## On the volume per atom and density of crystals that contain sulfur

The table below lists the volume per atom and density of 16 crystals that contain sulfur, as calculated with PBE in ABINIT. The column of mean atomic mass followed from the formula alone and was not part of the calculated results. As is usual for PBE, the volumes were expected to be slightly too large and the densities therefore slightly too low. The calculations said nothing about whether all of these crystals could be made. Several of them had only been proposed on paper.

```
crystal            structure  mean atomic mass (u)  volume per atom (Å³)  density (g/cm³)
NaH6SO6F                  R3                 11.74                  8.62            2.263
Ti2CS               P6_3/mmc                 34.95                 12.52            4.637
ZrSO                   P2_13                 46.43                 15.84            4.869
NaLiSO                  P3m1                 19.50                 17.08            1.895
SrLi2Ta2S7            I4/mmm                 57.32                 20.86            4.563
Li2ZnSnS4              I-42m                 40.78                 21.65            3.128
KTaS3       cubic perovskite                 63.25                 23.05            4.557
MgCd2S3               P6_3mc                 57.55                 25.08            3.811
SnPb2S3               I4/mmm                104.88                 26.48            6.577
Sn2SeS                  Pmm2                 87.11                 26.90            5.378
Cd4SeS3                 Amm2                 78.10                 26.94            4.814
PbS                rock salt                119.63                 27.08            7.336
SnPbSeS               P4/mmm                109.24                 27.53            6.588
Ba3WS6                 Fm-3m                 78.82                 29.31            4.466
Hg4Se3S                P-43m                133.92                 29.64            7.501
Sc3CuSe2S3             P-62m                 50.28                 29.68            2.813
```

The mean atomic mass and the density generally rose together: a higher mean atomic mass mostly went with a higher density. One exception was Ba3WS6, whose mean atomic mass of 78.82 u was higher than the 46.43 u of ZrSO, while its density, 4.466 g/cm³, was lower than that of ZrSO, 4.869 g/cm³. Despite its heavier atoms, Ba3WS6 had a lower density than ZrSO. This followed entirely from the space they occupied: the volume per atom was 29.31 Å³ for Ba3WS6 and 15.84 Å³ for ZrSO. A mean density of 6.834 g/cm³ was found for the 3 crystals that contain lead, against 4.207 g/cm³ for the rest. The highest density in the table was that of Hg4Se3S (7.501 g/cm³), and the lowest was that of NaLiSO (1.895 g/cm³).